For 9 crystals of four elements, the volume per atom, band gap, formation energy and density given below were obtained from r2SCAN calculations carried out in the unnamed code.

```
crystal       structure  volume per atom (Å³)  band gap (eV)  formation energy (eV/atom)  density (g/cm³)
Bi4I3BrO4            Pm                25.543            2.3                     -1.0787             7.37
GaCuHg2S4           I-4                21.981            0.2                     -0.4789             6.26
Ca2Mg4TeS5         C2/m                20.830            2.1                     -1.7831             3.09
KAl4IO6          P6/mmm                20.526            2.3                     -2.4747             2.49
SrLaPd4Ge4       P4/mmm                19.683            0.0                     -0.8060             7.95
Hf3TaSiC           Aem2                15.964            0.0                     -0.4577            13.12
Pd4Ir4Si5Ge3         Pm                15.017            0.0                     -0.5700            10.73
Al4Co2RhRu       I4/mmm                12.289            0.0                     -0.7566             7.26
CrIn2TeO8          Cmmm                11.727            0.3                     -1.6402             6.34
```

Density and formation energy are positively correlated in this set: crystals whose density is higher mostly have a higher formation energy. Compared with GaCuHg2S4, Bi4I3BrO4 combines a higher density (7.37 g/cm³ versus 6.26 g/cm³) with a lower formation energy (-1.0787 eV/atom versus -0.4789 eV/atom), contrary to the tendency stated above. Although the density of GaCuHg2S4, 6.26 g/cm³, is almost equal to that of CrIn2TeO8, 6.34 g/cm³, their formation energies differ clearly, at -0.4789 eV/atom and -1.6402 eV/atom.